# A table of crystals of two elements: maximum atomic spin moment and Fermi velocity

Using WC in FLEUR MaX-R8.1, we calculated the maximum atomic spin moment and Fermi velocity of 9 crystals of two elements, and the results are collected in the table below. Before any of these values were calculated, the structures were relaxed using PBE. Unlike the other columns, the mean atomic mass was not calculated but simply read off the chemical formula.

```
crystal   structure  max. spin moment of an atom (μB)  mean atomic mass (u)  mean Fermi velocity (×10⁵ m/s)
NdO        P6_3/mmc                               3.4                 80.12                             0.3
Fe3Ni    Cu3Au type                               2.5                 56.56                             2.7
FeRu           R-3m                               2.0                 78.46                             3.8
CoIr           R-3m                               1.5                125.58                             3.8
FeNi           C2/m                               2.6                 57.27                             3.0
Co2Cu        I4/mmm                               1.6                 60.47                             3.4
NiO       rock salt                               1.4                 37.35                             3.1
MnTe      NiAs type                               4.1                 91.27                             2.8
HoB2         P6/mmm                               3.8                 62.18                             0.5
```

- A higher Fermi velocity tends to go with a smaller maximum atomic spin moment in this table.
- One pair that breaks the pattern is FeRu and NiO. Although FeRu has a higher Fermi velocity (3.8 ×10⁵ m/s, compared with 3.1 ×10⁵ m/s for NiO), its maximum atomic spin moment is larger (2.0 μB, compared with 1.4 μB).
- MnTe and NdO break the pattern too: MnTe has the higher Fermi velocity (2.8 ×10⁵ m/s against 0.3 ×10⁵ m/s), yet its maximum atomic spin moment, at 4.1 μB, is larger than that of NdO (3.4 μB).